A look at films with (111) faces through their density of states near the Fermi level, net spin moment per atom, mean nearest-neighbour distance and work function

The table below lists the density of states near the Fermi level, net spin moment per atom, mean nearest-neighbour distance and work function of 8 films with (111) faces, all calculated with PBEsol in Quantum ESPRESSO.

<table>
<tr><th>crystal</th><th>crystal structure</th><th>film</th><th>DOS within 0.2 eV of the Fermi level (states/eV per atom)</th><th>net moment per atom (μB)</th><th>mean nearest-neighbour distance (Å)</th><th>work function (eV)</th></tr>
<tr><td>Fe2Au(111)</td><td>–</td><td>7 Å, Fe at the surface</td><td>1.518</td><td>2.019</td><td>2.69</td><td>4.4</td></tr>
<tr><td>Fe3Ge(111)</td><td>Cu3Au type</td><td>8.3 Å</td><td>0.656</td><td>1.674</td><td>2.49</td><td>4.8</td></tr>
<tr><td>Ni2Rh3(111)</td><td>–</td><td>11 Å, Ni at the surface</td><td>1.791</td><td>0.319</td><td>2.55</td><td>4.9</td></tr>
<tr><td>MnNi3(111)</td><td>Cu3Au type</td><td>8.1 Å</td><td>1.164</td><td>1.291</td><td>2.45</td><td>5.0</td></tr>
<tr><td>K2MoCl6(111)</td><td>Fm-3m</td><td>22.5 Å</td><td>0.579</td><td>0.222</td><td>2.59</td><td>5.1</td></tr>
<tr><td>CoPd(111)</td><td>–</td><td>8 Å, Pd at the surface</td><td>0.864</td><td>0.963</td><td>2.42</td><td>5.2</td></tr>
<tr><td>FeRu(111)</td><td>–</td><td>8 Å, Ru at the surface</td><td>1.190</td><td>0.611</td><td>2.41</td><td>5.2</td></tr>
<tr><td>MnPt3(111)</td><td>Cu3Au type</td><td>6.7 Å</td><td>1.102</td><td>1.120</td><td>2.71</td><td>5.4</td></tr>
</table>

Among these crystals, no consistent link between the mean nearest-neighbour distance and the net spin moment per atom stands out. No crystal here exceeds MnPt3(111) in mean nearest-neighbour distance, which reaches 2.71 Å, and none falls below FeRu(111), at 2.41 Å.